Calculated density of states near the Fermi level, volume per atom and formation energy for 6 crystals that contain molybdenum (PBEsol, GPAW 26.7.0). The mean atomic mass is not a calculated result but follows from the formula.

| crystal | DOS within 0.2 eV of the Fermi level (states/eV per atom) | volume per atom (Å³) | formation energy (eV/atom) | mean atomic mass (u) |
|---|---|---|---|---|
| VMoO5 (I4mm) | 0.29 | 16.265 | -2.005 | 32 |
| V3MoN4 (P-6m2) | 0.33 | 8.798 | -1.155 | 38 |
| Al6FeMo (C2/m) | 0.55 | 14.196 | -0.207 | 39 |
| TaWMo2C4 (P-6m2) | 0.30 | 12.059 | -0.070 | 76 |
| Fe3Mo3Sn2 (Amm2) | 0.64 | 15.166 | 0.140 | 87 |
| GaAuMo2 (P4/mmm) | 0.64 | 15.405 | 0.118 | 115 |

The mean atomic mass does not follow the volume per atom in any obvious way across these crystals.